Films that contain zinc, calculated ionisation energy, mean nearest-neighbour distance and band gap

The table lists the ionisation energy, mean nearest-neighbour distance and band gap of 11 films that contain zinc, calculated with HSE06 in VASP 6.6.1.

| crystal | crystal structure | film | ionisation energy (eV) | mean nearest-neighbour distance (Å) | band gap (eV) |
|---|---|---|---|---|---|
| Ta2ZnO6(100) | P4_2/mnm | 9.5 Å | 8.835 | 1.9043 | 5.0 |
| MgZnSe2(110) | I-42d | 6.2 Å | 6.500 | 2.4359 | 3.3 |
| MgZn3Cd2S6(10-10) | P31m | 17.6 Å | 6.778 | 2.3690 | 3.2 |
| CdZnS2(110) | I-42d | 7.9 Å | 6.688 | 2.3450 | 3.1 |
| ZnHgS2(11-20) | R3m | 4.0 Å | 6.500 | 2.3199 | 2.9 |
| ZnAlAsSe(11-20) | R3m | 8.0 Å | 6.131 | 2.4101 | 2.7 |
| KZnP(11-20) | P6_3/mmc | 8.1 Å | 4.174 | 2.5669 | 2.1 |
| ZnInAgTe3(010) | Cm | 6.7 Å | 5.592 | 2.6710 | 1.8 |
| SrZn2P2(11-20) | P-3m1 | 6.1 Å | 4.296 | 2.5182 | 1.5 |
| SrZnAsF(100) | P4/nmm | 6.1 Å | 3.875 | 2.4248 | 1.2 |
| ZnAlSbTe(11-20) | R3m | 6.5 Å | 5.513 | 2.6250 | 1.2 |

The mean nearest-neighbour distance tends to fall as the ionisation energy rises across the table. Contrary to this tendency, the mean nearest-neighbour distance of ZnInAgTe3(010) (2.6710 Å) is larger than that of SrZnAsF(100) (2.4248 Å), even though the ionisation energy of ZnInAgTe3(010) (5.592 eV) is higher than that of SrZnAsF(100) (3.875 eV). ZnInAgTe3(010) has the largest mean nearest-neighbour distance in the table, 2.6710 Å. The smallest value, 1.9043 Å, belongs to Ta2ZnO6(100).